Here you will find 12 crystals of three elements, each with its linear thermal expansion coefficient at 300 K, elastic constant C12 and longitudinal speed of sound. None of these values are measured. They come from PET-OMAD-S calculations run in UPET.

| crystal | structure | linear thermal expansion at 300 K (×10⁻⁶/K) | C12 (GPa) | longitudinal speed of sound (km/s) |
|---|---|---|---|---|
| GeSnPb2 | P-4m2 | 4.03 | 22.43 | 2.803 |
| PbTiO3 | P4mm | 3.17 | 99.98 | 4.081 |
| Li2GaRh | F-43m | 14.49 | 77.95 | 4.811 |
| ScInNi2 | Heusler | 13.93 | 109.13 | 5.011 |
| LaNi2Si2 | I4/mmm | 12.10 | 74.71 | 5.461 |
| ZrCoAs | half-Heusler | 6.67 | 92.38 | 5.753 |
| KMgF3 | cubic perovskite | 18.66 | 39.28 | 6.512 |
| Nb2BAs | P6_3/mmc | 6.24 | 99.83 | 6.548 |
| ZnGeN2 | R3m | 5.07 | 111.53 | 6.613 |
| ZrNbC2 | P4/mmm | 6.55 | 198.31 | 7.867 |
| BNO4 | I-4 | 6.19 | -6.61 | 9.318 |
| Sc3AlN4 | I4/mmm | 12.23 | 103.68 | 10.026 |

The linear thermal expansion coefficient at 300 K and the longitudinal speed of sound do not follow each other in any clear way here. The linear thermal expansion coefficient at 300 K is almost the same for LaNi2Si2 (12.10 ×10⁻⁶/K) and Sc3AlN4 (12.23 ×10⁻⁶/K), yet the longitudinal speed of sound differs clearly, 5.461 km/s against 10.026 km/s. The largest linear thermal expansion coefficient at 300 K here is that of KMgF3, 18.66 ×10⁻⁶/K, and the smallest is that of PbTiO3, 3.17 ×10⁻⁶/K.